Computed minimum optical phonon frequency, lattice parameter a and maximum zone-centre phonon frequency without LO shift across crystals of space group P4/nmm that contain selenium

Calculations with the unnamed plane-wave code at the PBEsol level have now been completed for 6 crystals of space group P4/nmm that contain selenium, and the table gives their minimum optical phonon frequency, lattice parameter a and maximum zone-centre phonon frequency without LO shift. The mean atomic mass is not a calculated result but follows from the formula.

| crystal | min. optical phonon at Γ (cm⁻¹) | a (Å) | mean atomic mass (u) | max. phonon at Γ, no LO shift (cm⁻¹) |
|---|---|---|---|---|
| KLiSe | 91 | 4.454 | 41.67 | 371.2 |
| BaAgSeF | 55 | 4.302 | 85.79 | 262.8 |
| NaAgSe | 38 | 4.199 | 69.94 | 169.3 |
| NaAuSe | -87 | 4.153 | 99.64 | 171.3 |
| SrCuSeF | 49 | 4.014 | 62.28 | 301.9 |
| InAgSe2 | 27 | 3.922 | 95.16 | 182.7 |

The largest lattice parameter a in the table belongs to KLiSe, at 4.454 Å, and the smallest to InAgSe2, at 3.922 Å. Crystals with a larger lattice parameter a mostly have a higher minimum optical phonon frequency as well, though not in every case. For NaAgSe and SrCuSeF, things go the other way: NaAgSe leads in lattice parameter a with 4.199 Å against 4.014 Å, but its minimum optical phonon frequency is lower, at 38 cm⁻¹ compared with 49 cm⁻¹.

Negative values in the phonon frequency table are imaginary frequencies written with a minus sign. A structure with such a frequency is not stable in this form.